For 12 films that contain phosphorus, the mean nearest-neighbour distance and work function given in the table were obtained from PBE calculations performed with GPAW 26.7.0.

\begin{tabular}{lrrrr}
\hline
crystal & crystal structure & film & mean nearest-neighbour distance (Å) & work function (eV) \\
\hline
B2SbP(11-20) & P3m1 & 5.2 Å & 1.9873 & 5.362 \\
TaNbP2(010) & Imm2 & 6.7 Å & 2.4597 & 4.748 \\
NbP(100) & I4\_1md & 6.7 Å & 2.4594 & 4.635 \\
Mn3BP2(001) & – & 9 Å, B at the surface & 2.1665 & 4.621 \\
Nb2AsP(010) & Pc & 4.8 Å & 2.5315 & 4.598 \\
NbVAsP(100) & Imm2 & 10.0 Å & 2.4400 & 4.551 \\
CoWP(010) & Pnma & 3.8 Å & 2.3047 & 4.540 \\
TaNbP4(010) & Cm & 8.2 Å & 2.4144 & 4.468 \\
LaRu2P2(101) & I4/mmm & 3.8 Å & 2.4343 & 4.332 \\
BaPSe3(010) & P2\_1/c & 16.3 Å & 2.4384 & 4.309 \\
Nb2BP(11-20) & P6\_3/mmc & 6.7 Å & 2.2804 & 4.162 \\
Ti2PBr(11-20) & P-6m2 & 10.1 Å & 2.4941 & 3.569 \\
\hline
\end{tabular}

Within this table, the mean nearest-neighbour distance and the work function show no clear relation to each other. The work function ranges from 3.569 eV for Ti2PBr(11-20) to 5.362 eV for B2SbP(11-20).